## Films with (110) faces that contain niobium, work function, density of states near the Fermi level and mean nearest-neighbour distance

Here you find 8 films with (110) faces that contain niobium, each with its work function, density of states near the Fermi level and mean nearest-neighbour distance. These numbers come from PBE calculations run in Quantum ESPRESSO.

| crystal | crystal structure | film | work function (eV) | DOS within 0.2 eV of the Fermi level (states/eV per atom) | mean nearest-neighbour distance (Å) |
|---|---|---|---|---|---|
| Nb(110) | – | 9 Å, Nb at the surface | 4.509 | 1.35 | 2.766 |
| TiNbRu2(110) | – | 9 Å, Nb at the surface | 4.485 | 0.62 | 2.616 |
| TaNbRu2(110) | P4/mmm | 6.5 Å | 4.527 | 0.92 | 2.665 |
| TiTaNbC3(110) | I4mm | 6.7 Å | 3.557 | 0.25 | 2.138 |
| HfNbCN(110) | P4/mmm | 4.5 Å | 2.880 | 0.45 | 2.157 |
| NbAlRu2(110) | P4/mmm | 6.6 Å | 4.633 | 0.79 | 2.610 |
| Nb2SiC(110) | P4/mmm | 7.3 Å | 4.334 | 0.62 | 2.285 |
| TaNb3(110) | Fm-3m | 9.4 Å | 4.581 | 1.37 | 2.771 |

The highest density of states near the Fermi level in the table belongs to TaNb3(110), with 1.37 states/eV per atom, and the lowest to TiTaNbC3(110), with 0.25 states/eV per atom. In most cases, the crystal with the larger mean nearest-neighbour distance also has the higher density of states near the Fermi level. An exception: TiNbRu2(110) has a mean nearest-neighbour distance of 2.616 Å and NbAlRu2(110) one of 2.610 Å, so the mean nearest-neighbour distance of TiNbRu2(110) is larger. Even so, the density of states near the Fermi level of TiNbRu2(110) (0.62 states/eV per atom) is lower than that of NbAlRu2(110) (0.79 states/eV per atom). Averaged over the 3 crystals that contain carbon, the density of states near the Fermi level is 0.44 states/eV per atom. For the remaining crystals the mean is 1.01 states/eV per atom.